Calculated minimum optical phonon frequency and shear modulus of crystals of space group C222

The following table gathers 7 crystals of space group C222, together with their minimum optical phonon frequency and shear modulus as calculated at the PBEsol level in VASP 6.6.1.

| crystal | min. optical phonon at Γ (cm⁻¹) | shear modulus (GPa) |
|---|---|---|
| NbW2Si6 | 149 | 163.1 |
| W2MoSi6 | 156 | 158.6 |
| Ta2MoSi6 | 128 | 153.6 |
| Ti2TaGe6 | 92 | 110.1 |
| Ti2NbGe6 | 98 | 108.8 |
| Ti2VGe6 | 98 | 105.7 |
| Al2SbAs | 67 | 33.4 |

If you plot the minimum optical phonon frequency against the shear modulus, most points follow a rising trend, so a higher shear modulus usually means a higher minimum optical phonon frequency. Not every pair follows the trend. Compare Ti2TaGe6 and Ti2VGe6: the shear modulus is 110.1 GPa for Ti2TaGe6 and 105.7 GPa for Ti2VGe6, while the minimum optical phonon frequency is 92 cm⁻¹ and 98 cm⁻¹, so here the minimum optical phonon frequency is lower for the crystal whose shear modulus is higher. The 3 crystals that contain silicon have a mean minimum optical phonon frequency of 144 cm⁻¹, while the others average 89 cm⁻¹. The minimum optical phonon frequency ranges from 67 cm⁻¹ for Al2SbAs up to 156 cm⁻¹ for W2MoSi6.